# Crystals that contain tin and their calculated effective electron mass and band gap

Gathered in the table are 6 crystals that contain tin, together with their effective electron mass and band gap as calculated with SIESTA using PBE.

| crystal | structure | electron mass (mₑ) | band gap (eV) |
|---|---|---|---|
| Si5SnC6 | Pm | 0.3 | 0.893 |
| Hf2GeSnO8 | Immm | 0.3 | 1.673 |
| Ba2TiSnO6 | P4mm | 0.5 | 2.130 |
| Hf2SiSnO8 | Immm | 0.4 | 1.816 |
| GeSnO2 | Imma | 0.4 | 0.826 |
| SiGeSn2O8 | Cmm2 | 0.2 | 0.704 |

The band gap spans the range from 0.704 eV for SiGeSn2O8 to 2.130 eV for Ba2TiSnO6. On the whole, the band gap and the effective electron mass rise together: where the band gap is larger, the effective electron mass is usually larger too. A counterexample is provided by Hf2GeSnO8, whose band gap is larger than that of GeSnO2 (1.673 eV against 0.826 eV) while its effective electron mass is smaller (0.3 mₑ against 0.4 mₑ). The 3 crystals that contain germanium have a mean band gap of 1.068 eV, compared with 1.613 eV for the remainder.